Work function and net spin moment per atom of films with (100) faces

This table covers 11 films with (100) faces. For each, the work function and net spin moment per atom were computed with PBE. The unnamed code was used.

```
crystal,crystal structure,film,work function (eV),net moment per atom (μB)
Fe3C(100),Pnma,12.5 Å,4.1,1.49
GdPd2P2(100),I4/mmm,6.2 Å,4.0,1.42
Mn4Al2BiSb(100),–,"10 Å, Bi at the surface",4.0,1.35
Fe7Os2C3(100),–,"8 Å, Os at the surface",5.2,1.17
Mn2SiGe(100),P2_1,9.2 Å,4.3,0.84
Mn3Fe3Ge8Sn4(100),–,"9 Å, Sn at the surface",4.2,0.64
FeMoAs2(100),Pmn2_1,8.4 Å,4.5,0.61
NiPt(100),C2/m,17.4 Å,5.4,0.56
VTeO(100),Cmmm,6.4 Å,5.1,0.33
VO2(100),C2/m,5.7 Å,5.1,0.33
CdCoCu4O6(100),–,"8 Å, Cd at the surface",4.6,0.21
```

A tendency is seen between net spin moment per atom and work function. Where the net spin moment per atom is larger, the work function is mostly smaller. Fe7Os2C3(100) is an exception. Its net spin moment per atom is larger than that of FeMoAs2(100) (1.17 μB against 0.61 μB). Yet its work function, 5.2 eV, is larger than that of FeMoAs2(100), 4.5 eV. The crystals that contain oxygen number 3. A mean net spin moment per atom of 0.29 μB is found for them, against 1.01 μB for the rest.